Computed density, Young's modulus and elastic constant C33 for crystals that contain lead

The table reports density, Young's modulus and elastic constant C33 for 16 crystals that contain lead. These values were not measured but calculated, with PET-OMAD-S in UPET 0.3.1.

| crystal | density (g/cm³) | Young's modulus (GPa) | C33 (GPa) |
|---|---|---|---|
| Pb2Bi (P6_3/mmc) | 11.34 | 11.54 | 85.6 |
| Pb2HN (R-3m) | 10.37 | 105.18 | 123.3 |
| GePb2C2 (R3m) | 9.24 | 64.32 | 116.8 |
| SnPbC2 (P-4m2) | 8.53 | 163.69 | 169.3 |
| CdPb3Te4 (R-3m) | 8.15 | 43.37 | 56.0 |
| SnPb3 (P3m1) | 7.75 | 28.45 | 55.2 |
| Ca4Au2PbBi (R-3m) | 7.73 | 44.76 | 48.6 |
| PbSb2O6 (P-31m) | 6.84 | 111.38 | 97.6 |
| SiGePbC (R3m) | 6.75 | 101.78 | 163.2 |
| SiGe2Pb (R3m) | 6.06 | 52.42 | 89.8 |
| Sn4PbS5 (I4/mmm) | 5.82 | 65.94 | 147.4 |
| Y6GaPbB2 (P4/mmm) | 5.69 | 107.95 | 129.9 |
| Si2Ge3Pb (I-4m2) | 5.49 | 69.15 | 87.1 |
| Si3Ge3PbC (P3m1) | 5.29 | 112.48 | 170.8 |
| Cs2SnPbCl6 (P4/mmm) | 3.88 | 26.40 | 57.9 |
| Si14GePb (P-42m) | 3.31 | 108.78 | 122.1 |

Within this set, the Young's modulus cannot be inferred from the density, as no clear trend connects the two.

These calculations leave open whether every crystal listed can actually be prepared. Some of them exist only on paper.